# A table of mean nearest-neighbour distance and elastic constant C33 for crystals of three elements

For 7 crystals of three elements, mean nearest-neighbour distance and elastic constant C33 were computed with the unnamed code at the r2SCAN level and are collected below.

| crystal | mean nearest-neighbour distance (Å) | C33 (GPa) |
|---|---|---|
| GaCuO2 (P6_3/mmc) | 1.884 | 516.3 |
| YAlN2 (P-6m2) | 2.159 | 292.9 |
| Ta4NbN5 (P-6m2) | 2.223 | 853.1 |
| Fe6Ge2B (P-62m) | 2.262 | 253.4 |
| Zr2RuC (P6_3/mmc) | 2.431 | 336.7 |
| Zn5CdTe6 (P3m1) | 2.663 | 97.4 |
| Al2HgTe4 (P-42m) | 2.679 | 45.8 |

In general, elastic constant C33 falls as mean nearest-neighbour distance rises in this set. This does not hold for Ta4NbN5 and GaCuO2: Ta4NbN5 has the larger mean nearest-neighbour distance (2.223 Å against 1.884 Å), but its elastic constant C33 is higher (853.1 GPa against 516.3 GPa). The largest mean nearest-neighbour distance in the table belongs to Al2HgTe4 (2.679 Å), the smallest to GaCuO2 (1.884 Å).